# Results for crystals of space group P-62m: elastic constant C44, density, elastic constant C13 and elastic constant C12

This table collects calculated elastic constant C44, density, elastic constant C13 and elastic constant C12 for 16 crystals of space group P-62m. The calculations used PET-OMat-S and were carried out in UPET.

```
crystal,C44 (GPa),density (g/cm³),C13 (GPa),C12 (GPa)
V3As2Se3,11,6.30,33.2,82.5
Y3Te3N,13,5.54,23.8,28.2
Fe6SiSn2,35,7.83,75.2,122.5
LaMgTl,40,7.04,29.7,28.4
TiCrSb,50,6.96,81.7,116.5
Zr6GaTe2,54,7.33,77.3,85.2
TiAgGe,66,7.43,95.4,83.4
Ti3Mo3SiGe2,76,7.16,118.8,142.7
ZrHfAl2Pd2,79,8.36,118.3,89.3
Ti6Sn2B,83,5.81,81.1,72.0
AlRu3W3Si2,91,11.98,185.7,168.1
GaNi6Si2,92,7.81,146.9,152.9
HfIrSi,104,13.94,150.5,134.6
TiNbSi,105,5.84,119.2,97.4
TaC,131,13.07,142.3,192.1
NbCoSi,132,7.34,167.6,126.0
```

The density ranges from 5.54 g/cm³ for Y3Te3N to 13.94 g/cm³ for HfIrSi. In general, a higher density goes with a higher elastic constant C12 in this table. One exception is ZrHfAl2Pd2 compared with Ti3Mo3SiGe2. Its density of 8.36 g/cm³ exceeds the 7.16 g/cm³ of Ti3Mo3SiGe2, while its elastic constant C12 of 89.3 GPa is lower than the 142.7 GPa of Ti3Mo3SiGe2. TiAgGe and TiCrSb also run against the tendency. The density of TiAgGe is higher, at 7.43 g/cm³ compared with 6.96 g/cm³, but its elastic constant C12, 83.4 GPa, is lower than that of TiCrSb (116.5 GPa). Despite a similar density of 7.04 g/cm³ for LaMgTl and 6.96 g/cm³ for TiCrSb, the two differ in elastic constant C12: 28.4 GPa against 116.5 GPa.